### Table of germanium vacancies with their computed maximum shift of a host atom, defect formation energy and outward shift of the neighbours

For 7 germanium vacancies we calculated the maximum shift of a host atom, defect formation energy and outward shift of the neighbours with PET-MAD-S 1.6 in UPET, and the table collects the results.

```
crystal	crystal structure	defect	max. shift of a host atom (Å)	defect formation energy (eV)	mean outward shift of neighbours (Å)
Ge7Sn5	C2	Ge vacancy (site 1 of 4), cell of 23 atoms	1.0	1.382	-0.1
Ge2SnTe3	Cm	Ge vacancy (site 1 of 2), cell of 23 atoms	0.4	-0.080	0.1
BaSrGe2O6	P4/mmm	Ge vacancy, cell of 39 atoms	0.3	8.903	0.2
Ti6SiGe2	P-62m	Ge vacancy, cell of 53 atoms	0.3	3.769	-0.1
Si5Ge3	R3m	Ge vacancy (site 3 of 3), cell of 31 atoms	0.2	3.857	-0.2
WMoSi2Ge2	Cmmm	Ge vacancy, cell of 35 atoms	0.2	0.928	-0.1
Mo3Ge	Pm-3n	Ge vacancy, cell of 31 atoms	0.0	3.252	0.0
```

The outward shift of the neighbours is largest for the Ge vacancy in BaSrGe2O6 (0.2 Å) and smallest for the Ge vacancy in Si5Ge3 (−0.2 Å). Knowing the outward shift of the neighbours of a crystal here doesn't let you guess its maximum shift of a host atom. There is no clear pattern between them. Averaged over the 3 crystals that contain silicon, the outward shift of the neighbours is −0.1 Å. Over the remaining crystals it is 0.1 Å. The energies refer to neutral defects, where atoms are exchanged with the pure elements.